I calculated the Young's modulus, elastic constant C44 and maximum zone-centre phonon frequency without LO shift of 18 crystals of four elements with MACE-MPA-0, using MACE 0.3.16, and collected the results in the table below.

```
crystal      structure  Young's modulus (GPa)  C44 (GPa)  max. phonon at Γ, no LO shift (cm⁻¹)
Zr2HfTiN4         P4mm                  333.1        105                                 542.8
Zr2HfNb2N5         R3m                  283.7        146                                 482.6
Ba3ZrSn2O9      P4/mmm                  205.9         79                                 656.7
La2ScAlO6          R-3                  183.9         57                                 677.9
Ba2YTaO6        P4/mmm                  177.6         55                                 771.3
YScGa2O6            R3                  175.3         59                                 635.4
ZrMoCS           P-6m2                  174.9         66                                 421.2
AlGa2AsN2         P3m1                  113.7         40                                 595.5
SrZrTeO2        P4/mmm                   95.8         12                                 285.4
CaZnRh4O8        F-43m                   81.6         40                                 571.5
In2Ni2SnSb       P-4m2                   80.2         26                                 171.0
MgCd2CoO4         P3m1                   72.6         18                                 552.0
Ba2ZrSnS6       P4/mmm                   71.6         22                                 337.7
Zn3HgSeS3         P3m1                   65.0         22                                 309.1
LuTlSeS            R3m                   63.8         25                                 220.0
Zn6Cd2Se3S5       P3m1                   57.9         16                                 308.1
NiPdRuSi6         P3m1                   55.0         29                                 323.7
MgZnPb2Sb4         I-4                   24.9         13                                 263.5
```

Most crystals with a higher Young's modulus also come out with a higher maximum zone-centre phonon frequency without LO shift. Compare In2Ni2SnSb with NiPdRuSi6. With 80.2 GPa against 55.0 GPa, In2Ni2SnSb has a higher Young's modulus, yet its maximum zone-centre phonon frequency without LO shift of 171.0 cm⁻¹ is lower than the 323.7 cm⁻¹ of NiPdRuSi6. The tendency likewise fails for Zr2HfTiN4 against Ba2YTaO6. The Young's modulus is higher for Zr2HfTiN4 (333.1 GPa) than for Ba2YTaO6 (177.6 GPa), while the maximum zone-centre phonon frequency without LO shift is lower for Zr2HfTiN4 (542.8 cm⁻¹) than for Ba2YTaO6 (771.3 cm⁻¹). For the 7 crystals that contain oxygen, the maximum zone-centre phonon frequency without LO shift averages 592.9 cm⁻¹, against 361.4 cm⁻¹ for the remaining ones. Not every crystal here is known to be makeable. The calculations do not settle this, and some of the structures exist only on paper.